Mean nearest-neighbour distance, density and band gap of crystals that contain cadmium

For 9 crystals that contain cadmium, the mean nearest-neighbour distance, density and band gap below were calculated with r2SCAN using the unnamed code. Mean atomic mass is derived from composition and is not a calculated result.

```
crystal             mean nearest-neighbour distance (Å)  density (g/cm³)  mean atomic mass (u)  band gap (eV)
CdHg3Te4 (P-43m)                                  2.843              7.2                153.07          0.000
CdO (wurtzite)                                    2.190              6.6                 64.20          0.180
MgCd2O3 (P3m1)                                    2.085              5.5                 49.52          0.308
ZnCd2O3 (Cmc2_1)                                  2.040              6.4                 56.37          0.349
SrMgCdBiSb (P3m1)                                 3.014              5.9                111.02          0.656
Cd3HgTe4 (P-43m)                                  2.840              6.2                131.03          0.689
CdTe (zinc blende)                                2.840              5.7                120.00          1.165
CdSbO3 (R3)                                       2.083              6.9                 56.43          1.567
MgCdS2 (P-4m2)                                    2.476              3.5                 50.21          2.632
```

The mean nearest-neighbour distance mostly follows the mean atomic mass, being larger in crystals whose mean atomic mass is higher. Against this, ZnCd2O3 has a higher mean atomic mass than MgCd2O3 (56.37 u against 49.52 u) but a smaller mean nearest-neighbour distance (2.040 Å against 2.085 Å).

The same reversal holds for Cd3HgTe4 relative to SrMgCdBiSb: a higher mean atomic mass (131.03 u against 111.02 u) together with a smaller mean nearest-neighbour distance (2.840 Å against 3.014 Å). The mean nearest-neighbour distance is largest for SrMgCdBiSb and smallest for ZnCd2O3, at 3.014 Å and 2.040 Å.